## Table of Fermi velocity and density of states near the Fermi level for crystals that contain molybdenum

For 14 crystals that contain molybdenum, the table gives the Fermi velocity and density of states near the Fermi level. The values come from calculations with PBE+SOC, carried out in FLEUR. The calculations start from structures relaxed with another method, PBEsol. The mean atomic mass in the table comes from the chemical formula, not from the calculations.

| crystal | structure | mean Fermi velocity (×10⁵ m/s) | mean atomic mass (u) | DOS within 0.2 eV of the Fermi level (states/eV per atom) |
|---|---|---|---|---|
| VMoC2 | P-3m1 | 3.07 | 42.7 | 0.73 |
| TaMoC2 | P-3m1 | 3.81 | 75.2 | 0.58 |
| IrMo | R-3m | 5.98 | 144.1 | 0.81 |
| AgMo3 | Cu3Au type | 6.29 | 98.9 | 0.61 |
| TiMo2 | CdI2 type | 3.96 | 79.9 | 1.03 |
| CrMoC2 | P-3m1 | 2.92 | 43.0 | 0.45 |
| TaMo3 | P4/mmm | 6.77 | 117.2 | 0.50 |
| Ti2RuMo | P4/mmm | 4.80 | 73.2 | 0.79 |
| TiMoC2 | P-3m1 | 3.08 | 42.0 | 0.50 |
| NiMo2 | fluorite | 3.59 | 83.5 | 1.27 |
| WMoC2 | P-3m1 | 3.34 | 76.0 | 0.29 |
| WMo3 | P2/m | 7.08 | 117.9 | 0.57 |
| NbMo2 | I4/mmm | 7.49 | 94.9 | 0.50 |
| HfTiMo2 | P2/m | 4.07 | 104.6 | 1.08 |

No clear trend links the density of states near the Fermi level to the mean atomic mass here. Of the crystals in the table, 5 contain carbon. Their density of states near the Fermi level averages 0.51 states/eV per atom, against 0.80 states/eV per atom for the others. At 1.27 states/eV per atom, the density of states near the Fermi level of NiMo2 is the highest in the table. At the other end stands WMoC2, with 0.29 states/eV per atom.